This table collects the calculated maximum gap near the Fermi level, outward shift of the neighbours and maximum shift of a host atom of 11 point defects in crystals that contain carbon. The unnamed code serves for all calculations, which use r2SCAN.

| crystal | crystal structure | defect | max. gap near the Fermi level (eV) | mean outward shift of neighbours (Å) | max. shift of a host atom (Å) |
|---|---|---|---|---|---|
| SiC | wurtzite | C-on-Si antisite, cell of 48 atoms | 2.7 | −0.20 | 0.21 |
| ZnCO3 | R-3c | C vacancy, cell of 39 atoms | 2.6 | 0.00 | 0.05 |
| Si3SnC4 | P-43m | Sn-on-Si antisite, cell of 64 atoms | 1.9 | 0.21 | 0.21 |
| MnCO3 | R-3c | C vacancy, cell of 39 atoms | 1.1 | 0.41 | 0.47 |
| ZrSiC2 | R3m | Si vacancy, cell of 63 atoms | 0.9 | 0.47 | 0.56 |
| Si4GeSnC4 | I-4 | Si vacancy, cell of 39 atoms | 0.7 | 0.03 | 1.93 |
| Si6GeSn3C2 | P3 | Si-on-C antisite (site 1 of 2), cell of 36 atoms | 0.5 | 0.33 | 0.34 |
| ScAl3C3 | P6_3/mmc | Sc vacancy, cell of 55 atoms | 0.5 | 0.10 | 0.31 |
| B4C | R-3m | C vacancy (2-fold site), cell of 59 atoms | 0.4 | 0.28 | 0.28 |
| Si4SnC5 | R3m | C vacancy (site 2 of 5), cell of 29 atoms | 0.4 | −0.01 | 0.18 |
| HgSnCO | R3m | C vacancy, cell of 63 atoms | 0.2 | −0.03 | 0.19 |

A larger maximum shift of a host atom mostly goes with a larger outward shift of the neighbours in this set. Compared with the C vacancy in ZnCO3, the C-on-Si antisite in SiC has a larger maximum shift of a host atom (0.21 Å against 0.05 Å), yet a smaller outward shift of the neighbours (−0.20 Å against 0.00 Å), contrary to the trend. The table spans maximum shift of a host atom values between 0.05 Å, for the C vacancy in ZnCO3, and 1.93 Å, for the Si vacancy in Si4GeSnC4.